**Crystals that contain oxygen: effective electron mass and band gap**

We calculated the effective electron mass and band gap for 7 crystals that contain oxygen, using PBE in Quantum ESPRESSO, and collected the results in the table that follows. The crystal structures were relaxed beforehand with PBEsol, and these calculations start from those structures. Unlike the other columns, the mean atomic mass follows from the formula alone.

| crystal | structure | mean atomic mass (u) | electron mass (mₑ) | band gap (eV) |
|---|---|---|---|---|
| Li6AsPO8 | Pm | 17 | 0.764 | 4.763 |
| SiO2 | C222_1 | 20 | 0.555 | 5.623 |
| ZrO2 | P4_2/nmc | 41 | 0.791 | 4.061 |
| CsNaI2O8 | R-3m | 45 | 0.622 | 2.439 |
| AlIn2Cu3O6 | C2/m | 45 | 0.536 | 0.798 |
| BaSrZr2O6 | Amm2 | 50 | 0.530 | 3.324 |
| BaSrPb2O6 | Imm2 | 74 | 0.469 | 0.393 |

If you sort by mean atomic mass, the band gaps tend to drop as you go, so a higher mean atomic mass mostly goes with a smaller band gap. The tendency does not hold for every pair. BaSrZr2O6 has the higher mean atomic mass (50 u against 45 u for AlIn2Cu3O6), yet its band gap of 3.324 eV is larger than that of AlIn2Cu3O6, at 0.798 eV. Of all the crystals here, the band gap is largest for SiO2 (5.623 eV) and smallest for BaSrPb2O6 (0.393 eV).

Band gaps calculated with PBE usually come out smaller than measured ones.